The 7 crystals of three elements in the following table were each treated with PBE in GPAW 26.7.0, and the table shows the calculated maximum zone-centre phonon frequency without LO shift and density.

```
crystal	structure	max. phonon at Γ, no LO shift (cm⁻¹)	density (g/cm³)
Ag3I2Br	P-3m1	107	6.53
GeSnS2	R3m	240	4.62
AlGa2As3	P3m1	354	4.54
MgFeCo2	Heusler	354	6.67
CaPd2Si2	I4/mmm	368	5.78
Cu2IF	Pmc2_1	369	5.05
InAlN2	R-3m	592	6.59
```

Of the crystals in the table, MgFeCo2 has the highest density (6.67 g/cm³) and AlGa2As3 the lowest density (4.54 g/cm³). No clear trend links the density to the maximum zone-centre phonon frequency without LO shift in these results. Although the density of MgFeCo2 (6.67 g/cm³) is almost equal to that of InAlN2 (6.59 g/cm³), their maximum zone-centre phonon frequencies without LO shift differ clearly, at 354 cm⁻¹ and 592 cm⁻¹.